## Results for films that contain titanium: surface energy and mean nearest-neighbour distance

This entry records surface energy and mean nearest-neighbour distance of 12 films that contain titanium. The values were calculated with MACE-MPA-0, using MACE.

```
crystal          crystal structure    film  surface energy (J/m²)  mean nearest-neighbour distance (Å)
MgTiO3(100)                   C2/m   6.3 Å                    0.2                                1.880
TiZnO3(010)                 Pna2_1   7.6 Å                    1.0                                1.892
Ti2CrN3(10-10)               P-3m1   5.1 Å                    2.4                                1.914
Ti2ZnPt(110)                  P4mm   9.1 Å                    1.4                                2.634
TiAgPd2(100)                  Pmmn   4.6 Å                    1.2                                2.564
TiAu2(001)                  I4/mmm   4.2 Å                    1.1                                2.848
Ti4CN(100)                   I-4m2   4.2 Å                    2.0                                2.015
Ti2Cu(001)                  I4/mmm  10.6 Å                    2.2                                2.699
TiNi2Pt2Mo(010)                 Cm   4.1 Å                    2.1                                2.466
Ti2SiGe3(100)                   C2   8.7 Å                    1.4                                2.594
Ti2NbCN2(010)                 Imm2   8.6 Å                    1.5                                2.078
TiAlO3(11-20)                  R3c   7.4 Å                    1.2                                1.865
```

Across these crystals, the mean nearest-neighbour distance showed no clear dependence on the surface energy.